## Overview of maximum gap near the Fermi level and change in volume per atom for bismuth-doped crystals

Below are 13 bismuth-doped crystals with their maximum gap near the Fermi level and change in volume per atom, as calculated in the unnamed code with rVV10.

```
crystal	crystal structure	defect	max. gap near the Fermi level (eV)	change in volume (%)
Ge2Sb2Te5	P-3m1	Bi-doped, cell of 36 atoms	0.265	1.2
SnPbTeSe	R3m	Bi-doped, cell of 28 atoms	0.278	-0.5
W3MoS8	P-6m2	Bi-doped, cell of 36 atoms	0.354	2.4
PdGeS3	C2/m	Bi-doped, cell of 30 atoms	0.401	2.4
GeSe	Pnma	Bi-doped, cell of 32 atoms	0.510	1.0
Ge7SnSe8	Cm	Bi-doped, cell of 32 atoms	0.514	1.0
WMoTe4	P-6m2	Bi-doped, cell of 24 atoms	0.546	0.0
HgO	Pnma	Bi-doped, cell of 32 atoms	0.629	-0.4
HgCN2	P2_1/c	Bi-doped, cell of 32 atoms	0.678	0.9
GeS	Pnma	Bi-doped, cell of 32 atoms	0.806	0.6
SiSe2	Ibam	Bi-doped, cell of 48 atoms	1.346	2.1
As2S3	P2_1/c	Bi-doped, cell of 40 atoms	1.496	1.0
SiS2	P2_1/c	Bi-doped, cell of 36 atoms	2.115	3.8
```

The maximum gap near the Fermi level and the change in volume per atom show no obvious trend against each other in this set. Bi-doped SiS2 comes out with the largest change in volume per atom, at 3.8 %, while Bi-doped SnPbTeSe has the smallest change in volume per atom, at -0.5 %.